Here we look at 6 crystals of space group P-6m2 that contain oxygen. For each one, the density, band gap and volume per atom were computed with r2SCAN+D3(BJ), using the unnamed code, and the results are collected in the table.

| crystal | density (g/cm³) | band gap (eV) | volume per atom (Å³) |
|---|---|---|---|
| In2CdSiO6 | 6.177 | 0.0 | 12.53 |
| SiGeO4 | 2.445 | 5.1 | 18.64 |
| SiCO4 | 2.180 | 6.2 | 13.21 |
| In2CdGeO6 | 6.567 | 0.0 | 12.91 |
| In2CdSnO6 | 6.787 | 0.0 | 13.62 |
| SnSiO4 | 2.635 | 3.6 | 22.14 |

Sort the rows by density and the band gap mostly drops as you go, so a higher density usually means a smaller band gap. The 3 crystals that contain indium have a mean band gap of 0.0 eV. For the others the mean is 5.0 eV.

It is worth remembering that not all of these crystals may be possible to make. Calculations like these cannot tell us that, and some exist only on paper.